For 6 crystals of space group Pmn2_1 we calculated the density, net spin moment per atom and formation energy with PBE, using Quantum ESPRESSO, and the results are collected in the following table.

| crystal | density (g/cm³) | net moment per atom (μB) | formation energy (eV/atom) |
|---|---|---|---|
| MgMnTe2 | 4.166 | 1.2 | -0.48 |
| VWO4 | 7.664 | 0.3 | -2.14 |
| MnCoAs2 | 7.874 | 0.3 | -0.23 |
| FeCoB2 | 7.216 | 0.3 | -0.36 |
| MnCdS2 | 3.997 | 1.2 | -0.60 |
| MnCoB2 | 6.992 | 0.5 | -0.41 |

The density and the net spin moment per atom mostly move in opposite directions here. Averaged over the 3 crystals that contain cobalt, the density is 7.361 g/cm³. For the rest it is 5.276 g/cm³. The density spans from 3.997 g/cm³ for MnCdS2 to 7.874 g/cm³ for MnCoAs2.